This memo covers 8 crystals that contain tantalum. Their volume per atom and density come from PBE calculations run in the unnamed code and are given in the table that follows.

| crystal | volume per atom (Å³) | density (g/cm³) |
|---|---|---|
| Ta4H3 (I-43d) | 11.49 | 15.01 |
| Ta4H3 (P222) | 11.55 | 14.93 |
| TaN (P6/mmm) | 11.70 | 13.84 |
| TaRu5 (P-62m) | 14.47 | 13.13 |
| TaBiO (P-6m2) | 18.19 | 12.35 |
| LaTaTl3 (R-3m) | 35.90 | 8.63 |
| TaSi2 (R-3m) | 17.48 | 7.51 |
| Ti4Ta (I4/mmm) | 17.55 | 7.05 |

The volume per atom spans a range from 11.49 Å³ for Ta4H3 (I-43d) up to 35.90 Å³ for LaTaTl3. Sorting by volume per atom and by density gives broadly opposite orders, since crystals with a larger volume per atom tend to have a lower density. A counterexample: TaBiO (volume per atom 18.19 Å³, density 12.35 g/cm³) and TaSi2 (volume per atom 17.48 Å³, density 7.51 g/cm³). The volume per atom of TaBiO is larger, yet its density is higher. Density equals mean atomic mass divided by volume per atom. For TaBiO the volume per atom is larger than for TaSi2, but the mean atomic mass is 135.31 u against 79.04 u. The heavier atoms are enough to make TaBiO the denser crystal.